## Exercise: shear modulus and mean nearest-neighbour distance for a set of crystals of two elements

The values in the table were not taken from experiment but calculated with EAM in LAMMPS: they gave the shear modulus and mean nearest-neighbour distance of 15 crystals of two elements.

| crystal | structure | shear modulus (GPa) | mean nearest-neighbour distance (Å) |
|---|---|---|---|
| Co2Cu | P2/m | 62.1 | 2.5048 |
| FeAu7 | Fm-3m | 38.9 | 2.8408 |
| FeAu3 | C2/m | 42.7 | 2.7522 |
| Au3Pd2 | C2/m | 34.8 | 2.8178 |
| Al5Ag | P2/m | 27.1 | 2.8552 |
| Ta3Ni4 | R-3 | 71.4 | 2.4817 |
| Pd5Pt3 | I4/mmm | 63.0 | 2.7433 |
| Al5Cu | Pmmn | 39.2 | 2.6853 |
| TiW4 | C2/m | 124.3 | 2.7118 |
| NiAg | P4/mmm | 37.5 | 2.7306 |
| Ta7Ni6 | R-3m | 40.8 | 2.5561 |
| Pd7W | Fm-3m | 39.8 | 2.7820 |
| Al3Pb | Cu3Au type | 7.3 | 3.1229 |
| CoCu4 | C2/m | 53.3 | 2.5305 |
| Ni2Mo3 | C2/m | 76.1 | 2.5918 |

The largest mean nearest-neighbour distance in the table belonged to Al3Pb, at 3.1229 Å, while Ta3Ni4 had the smallest mean nearest-neighbour distance, at 2.4817 Å. The table showed a tendency for the shear modulus to be lower in crystals whose mean nearest-neighbour distance was larger.

One exception was Pd5Pt3. Its mean nearest-neighbour distance of 2.7433 Å was larger than the 2.5561 Å of Ta7Ni6, but its shear modulus of 63.0 GPa was higher than the 40.8 GPa of Ta7Ni6. The crystals TiW4 and NiAg had nearly the same mean nearest-neighbour distance, 2.7118 Å and 2.7306 Å, but clearly different shear moduli, 124.3 GPa and 37.5 GPa.